**Computed values for crystals of space group R3m: volume per atom and density**

For 19 crystals of space group R3m, the volume per atom and density were calculated with PBEsol using VASP, and the results are collected in the following table.

| crystal | volume per atom (Å³) | density (g/cm³) |
|---|---|---|
| LaInTeS | 31.43 | 5.46 |
| GaAgTe2 | 30.39 | 5.91 |
| MgPb3Te2Se2 | 28.88 | 7.61 |
| AgAuBr2 | 28.41 | 6.79 |
| NaAgCl2 | 27.12 | 3.09 |
| Mg4Cd4Se3S5 | 24.98 | 3.92 |
| SrZrPd2Sb2 | 23.68 | 7.42 |
| KTiPBr | 23.45 | 3.50 |
| Mg2Pb3SeS4 | 22.89 | 6.37 |
| MgSnCS | 20.13 | 3.86 |
| Cr2Pt2SnSb | 19.08 | 10.65 |
| TiTaNb2Ir8 | 15.81 | 17.09 |
| GaAuNCl | 14.97 | 8.77 |
| SrZrO3 | 14.18 | 5.31 |
| CsLiTaNbO6 | 13.40 | 6.32 |
| NaNO3 | 12.12 | 2.33 |
| Sc2Hf3C4N | 12.09 | 9.44 |
| Sc2AlInN4 | 10.83 | 5.51 |
| VSi4C5 | 10.59 | 3.50 |

No clear connection between the volume per atom and the density can be seen among these crystals. For any crystal, density is the ratio of the mean atomic mass to the volume per atom. Expressed in u and Å³, this ratio becomes a density in g/cm³ when multiplied by 1.6605. The mean volume per atom is 30.23 Å³ among the 3 crystals that contain tellurium and 18.36 Å³ among those that do not.